I ran PBEsol calculations in VASP 6.6.1 for 8 crystals of space group Ibam, and the table collects their band gap and maximum atomic spin moment.

```
crystal	band gap (eV)	max. spin moment of an atom (μB)
Cs2CrS2	0.00	3.4
Rb2CoSe2	0.00	2.2
Li3FeN2	0.00	0.6
Cs2CoSe2	0.00	2.1
K2MnS2	0.75	4.2
Rb2MnTe2	0.77	4.2
Cs2MnS2	0.99	4.2
Cs2MnSe2	1.03	4.2
```

I see a general tendency for a larger band gap to go with a larger maximum atomic spin moment. Mean band gap: 0.89 eV for the 4 crystals that contain manganese, 0.00 eV for all others.